Mean nearest-neighbour distance and surface energy of films that contain lithium

All the values in the table below come from calculations, not measurements: MACE-MPA-0 in MACE was used to work out the mean nearest-neighbour distance and surface energy of 6 films that contain lithium.

```
crystal,crystal structure,film,mean nearest-neighbour distance (Å),surface energy (J/m²)
LiAlO2(001),P4_12_12,7.9 Å,1.77,1.6
Li2CrO3(001),C2/c,9.3 Å,1.83,1.2
LiGaGe(11-20),P6_3mc,4.2 Å,2.60,0.6
Li3Sb(110),Fm-3m,6.9 Å,2.73,0.6
CaLi2(100),I4/mmm,17.1 Å,3.14,0.4
LiGaSe2(110),I-42d,6.2 Å,2.40,0.4
```

The mean nearest-neighbour distance and the surface energy tend to move in opposite directions in this table, although not without exception. Compared with LiGaSe2(110), Li3Sb(110) has the larger mean nearest-neighbour distance (2.73 Å against 2.40 Å), yet its surface energy of 0.6 J/m² is higher than the 0.4 J/m² of LiGaSe2(110). Of the crystals in the table, CaLi2(100) has the largest mean nearest-neighbour distance, at 3.14 Å, and LiAlO2(001) has the smallest, at 1.77 Å.